The table lists 12 crystals that contain scandium with their density and effective electron mass. All values were calculated with PBEsol in the unnamed plane-wave code.

```json
[
  {"crystal": "ScIn3C3", "structure": "P6_3/mmc", "density (g/cm³)": 6.7, "electron mass (mₑ)": 0.09},
  {"crystal": "Sc2InN3", "structure": "I4/mmm", "density (g/cm³)": 5.9, "electron mass (mₑ)": 0.28},
  {"crystal": "ScAlIn2O6", "structure": "C2/m", "density (g/cm³)": 6.0, "electron mass (mₑ)": 0.30},
  {"crystal": "ScGa3C3", "structure": "P6_3/mmc", "density (g/cm³)": 5.8, "electron mass (mₑ)": 0.50},
  {"crystal": "Lu2ScAlO6", "structure": "C2/m", "density (g/cm³)": 7.8, "electron mass (mₑ)": 0.55},
  {"crystal": "La2ScInO6", "structure": "P2_1/c", "density (g/cm³)": 6.6, "electron mass (mₑ)": 0.60},
  {"crystal": "ScInB2O6", "structure": "R-3", "density (g/cm³)": 4.5, "electron mass (mₑ)": 0.68},
  {"crystal": "Sc2ZrPbO6", "structure": "R32", "density (g/cm³)": 6.4, "electron mass (mₑ)": 0.75},
  {"crystal": "Y2ScAlO6", "structure": "C2/m", "density (g/cm³)": 5.1, "electron mass (mₑ)": 0.93},
  {"crystal": "ScGaB2O6", "structure": "R-3", "density (g/cm³)": 4.2, "electron mass (mₑ)": 1.64},
  {"crystal": "Sc2AlGaN4", "structure": "I-4", "density (g/cm³)": 4.0, "electron mass (mₑ)": 1.66},
  {"crystal": "ScNbO4", "structure": "I4_1/a", "density (g/cm³)": 5.2, "electron mass (mₑ)": 1.77}
]
```

- The density ranges from 4.0 g/cm³ for Sc2AlGaN4 to 7.8 g/cm³ for Lu2ScAlO6.
- Compare the effective electron mass with the density. In most cases the crystal whose effective electron mass is larger has the lower density.
- Lu2ScAlO6 and Sc2InN3 break the pattern. With 0.55 mₑ against 0.28 mₑ, Lu2ScAlO6 has the larger effective electron mass. Its density of 7.8 g/cm³ is higher than the 5.9 g/cm³ of Sc2InN3.
- Sc2ZrPbO6 and ScGa3C3 also break the pattern. Sc2ZrPbO6 has the larger effective electron mass, at 0.75 mₑ against 0.50 mₑ. Yet its density is higher: 6.4 g/cm³ against 5.8 g/cm³.
- Take the averages. The 3 crystals that contain gallium come to 4.7 g/cm³ in density, and the rest to 6.0 g/cm³.